The following table gives calculated maximum shift of a host atom, outward shift of the neighbours and maximum gap near the Fermi level for 12 point defects in crystals that contain gallium. The calculations used r2SCAN+D4 and were carried out in the unnamed plane-wave code.

```
crystal	crystal structure	defect	max. shift of a host atom (Å)	mean outward shift of neighbours (Å)	max. gap near the Fermi level (eV)
AlGaO3	R3c	Ga-on-Al antisite, cell of 40 atoms	0.06	0.05	4.829
Ga8Se5S3	P3m1	Se-on-S antisite (site 1 of 3), cell of 48 atoms	0.06	0.06	1.562
Ga7As3P4	R3	Ga vacancy (site 3 of 3), cell of 41 atoms	0.15	-0.14	1.587
InGaZnO4	Imma	In-on-Ga antisite, cell of 28 atoms	0.16	0.13	2.353
AlGa3In2N6	P3m1	In vacancy (site 1 of 2), cell of 35 atoms	0.17	0.03	0.236
GaIn3TeSe3	P3m1	In-on-Ga antisite, cell of 32 atoms	0.21	0.13	0.856
GaInP2	P3m1	P-on-In antisite, cell of 36 atoms	0.25	-0.10	0.401
Ga4P3N	P-4m2	P-on-N antisite, cell of 32 atoms	0.26	0.26	0.986
Ga5As4P	Imm2	Ga vacancy (next to 2 As and 2 P), cell of 29 atoms	0.30	-0.21	1.139
GaInN2	R3m	N vacancy (next to 3 Ga and 1 In), cell of 27 atoms	0.34	0.05	1.716
AlGa3O6	R3	O vacancy (site 2 of 2), cell of 39 atoms	0.47	-0.07	3.200
Ga3InS4	P3m1	Ga vacancy (site 1 of 3), cell of 31 atoms	0.71	0.01	1.030
```

Of the crystals listed, the Ga-on-Al antisite in AlGaO3 has the largest maximum gap near the Fermi level (4.829 eV) and the In vacancy in AlGa3In2N6 has the smallest maximum gap near the Fermi level (0.236 eV). There is no clear connection here between maximum shift of a host atom and maximum gap near the Fermi level. For the 3 crystals that contain oxygen, the mean maximum gap near the Fermi level comes to 3.461 eV. For all others it comes to 1.057 eV.